The Young's modulus and elastic constant C11 listed here for 16 crystals that contain iridium are calculated values (MACE-MPA-0, MACE 0.3.16).

| crystal | Young's modulus (GPa) | C11 (GPa) |
|---|---|---|
| FeIr7 (Fm-3m) | 539 | 603 |
| FePdIr6 (P4/mmm) | 425 | 491 |
| Co3IrRu (I4mm) | 321 | 448 |
| InIr3 (Cu3Au type) | 261 | 334 |
| Ir4Si3Ge (R3) | 254 | 410 |
| FeNi3Ir3Ge (P4mm) | 239 | 327 |
| Ga2Fe3Co3Ir2 (P4mm) | 233 | 293 |
| YIr5 (P6/mmm) | 226 | 329 |
| Al4CuIr (I422) | 149 | 217 |
| Mn2Pt3Ir3B2 (P4mm) | 139 | 409 |
| GaIr (CsCl type) | 129 | 278 |
| ThIr2 (cubic Laves) | 129 | 250 |
| NiIr4Si10 (I4/m) | 97 | 219 |
| Li8IrO6 (P6_3cm) | 78 | 115 |
| Ti6AgIr (Pm-3) | 72 | 178 |
| CoCuIr4O8 (F-43m) | 12 | 148 |

The Young's modulus is highest for FeIr7 (539 GPa) and lowest for CoCuIr4O8 (12 GPa). In this table, a higher Young's modulus usually comes with a higher elastic constant C11. Not every pair fits. Although the Young's modulus of FeNi3Ir3Ge is higher than that of Mn2Pt3Ir3B2 (239 GPa, 139 GPa), its elastic constant C11, 327 GPa, is lower than the 409 GPa of Mn2Pt3Ir3B2. The same deviation occurs for Al4CuIr and GaIr. With 149 GPa against 129 GPa, Al4CuIr has the higher Young's modulus, yet its elastic constant C11 of 217 GPa is lower than the 278 GPa of GaIr. The 4 crystals that contain iron have a mean Young's modulus of 359 GPa, the others one of 156 GPa.